**Results for crystals that contain oxygen: band gap, effective hole mass and effective electron mass**

For 6 crystals that contain oxygen, the band gap, effective hole mass and effective electron mass were calculated with AM05 using Quantum ESPRESSO 7.5. The results are tabulated below. The geometries came from an earlier relaxation with PBE.

| crystal | structure | band gap (eV) | hole mass (mₑ) | electron mass (mₑ) |
|---|---|---|---|---|
| Mg2TiGeO6 | R3 | 3.167 | 1.610 | 1.3 |
| GeO2 | P6_322 | 2.882 | 2.550 | 0.5 |
| KYTaBiO6 | P4mm | 1.728 | 1.522 | 0.5 |
| HgSO4 | F-43m | 1.374 | 6.491 | 0.4 |
| LaLu2SbO6 | R32 | 1.046 | 2.164 | 0.6 |
| ScBi3O6 | P-3m1 | 1.011 | 1.629 | 0.6 |

Sorting by the effective hole mass did not bring the band gap into any clear order here. Mg2TiGeO6 and ScBi3O6 had nearly the same effective hole mass (1.610 mₑ and 1.629 mₑ) but clearly different band gaps (3.167 eV and 1.011 eV). The band gap was largest for Mg2TiGeO6, with 3.167 eV, and smallest for ScBi3O6, with 1.011 eV.